Calculated Poisson's ratio, Young's modulus and electron mean free path at 300 K of crystals that contain ruthenium

For 10 crystals that contain ruthenium, the table gives the Poisson's ratio, Young's modulus and electron mean free path at 300 K. These are calculated values, obtained with r2SCAN in the unnamed plane-wave code.

| crystal | structure | Poisson's ratio | Young's modulus (GPa) | electron mean free path at 300 K (nm) |
|---|---|---|---|---|
| Al2CoRu | Heusler | 0.24 | 319 | 32.9 |
| Al2RhRu | Heusler | 0.25 | 330 | 42.0 |
| AlRu2Si | P4/mmm | 0.27 | 344 | 18.6 |
| AlGaRu2 | Heusler | 0.28 | 290 | 7.0 |
| GaRu | CsCl type | 0.30 | 272 | 5.9 |
| TiAlRu2 | Heusler | 0.31 | 263 | 4.0 |
| TiNbRuMo | F-43m | 0.31 | 247 | 5.8 |
| Ru2SiGe | P4/mmm | 0.33 | 267 | 34.4 |
| Ti2AlRu | P4/mmm | 0.33 | 162 | 2.8 |
| RuO2 | rutile | 0.34 | 282 | 5.5 |

As a rule of thumb, a longer electron mean free path at 300 K goes with a higher Young's modulus in this table, with some exceptions. Ru2SiGe and AlGaRu2 go against the tendency. Although the electron mean free path at 300 K of Ru2SiGe is longer (34.4 nm versus 7.0 nm), its Young's modulus is lower than that of AlGaRu2 (267 GPa versus 290 GPa). Of all the crystals in the table, Al2RhRu has the longest electron mean free path at 300 K, 42.0 nm, and Ti2AlRu the shortest, 2.8 nm. The 3 crystals that contain titanium have a mean electron mean free path at 300 K of 4.2 nm, the others one of 20.9 nm.